## Computed defect formation energy and outward shift of the neighbours for point defects in crystals that contain selenium

For 6 point defects in crystals that contain selenium, the defect formation energy and outward shift of the neighbours were calculated with PBEsol using VASP. The results are tabulated below.

```
crystal	crystal structure	defect	defect formation energy (eV)	mean outward shift of neighbours (Å)
ZnCd2Te2Se	P3m1	Zn vacancy, cell of 23 atoms	2.186	-0.17
Mg2Zn3CdSe6	P3m1	Zn vacancy (site 1 of 3), cell of 35 atoms	3.510	-0.07
Y2TeSe	R-3m	Se vacancy, cell of 27 atoms	4.272	-0.06
Mg3Zn4SeS6	Cm	Zn vacancy (site 1 of 4), cell of 27 atoms	4.369	-0.03
Sc2Te2Se	–	Te vacancy (6-fold site), sheet, cell of 34 atoms	3.269	0.02
ZnCdSeS	Pmc2_1	Se-on-S antisite, cell of 32 atoms	0.191	0.09
```

Across these crystals, the defect formation energy showed no clear dependence on the outward shift of the neighbours. Of the crystals in the table, the Zn vacancy in Mg3Zn4SeS6 had the highest defect formation energy (4.369 eV) and the Se-on-S antisite in ZnCdSeS the lowest defect formation energy (0.191 eV). Each defect was neutral, and its energy referred to exchange of atoms with the pure elements.